## Crystals with the Heusler structure: longitudinal speed of sound, lattice parameter a and shear modulus

9 crystals with the Heusler structure with their longitudinal speed of sound, lattice parameter a and shear modulus, calculated with PBEsol in VASP.

```
crystal  longitudinal speed of sound (km/s)  a (Å)  shear modulus (GPa)
LuRu2Sn                                 4.8  6.461                   75
KNa2Sb                                  3.6  7.686                   14
Y2ZnCu                                  4.4  6.949                   34
ScGaNi2                                 5.5  5.963                   54
KNa2Bi                                  2.9  7.839                   12
KNa2As                                  4.0  7.329                   15
LuPd2Sn                                 3.9  6.622                   32
Ac2ZnHg                                 2.8  7.823                   22
Cs2BrCl                                 2.6  8.332                    9
```

Lattice parameter a tends to fall as shear modulus rises in this table. An exception is LuRu2Sn: its shear modulus is higher than that of ScGaNi2 (75 GPa against 54 GPa), yet its lattice parameter a is larger (6.461 Å against 5.963 Å). Shear modulus ranges from 9 GPa for Cs2BrCl to 75 GPa for LuRu2Sn.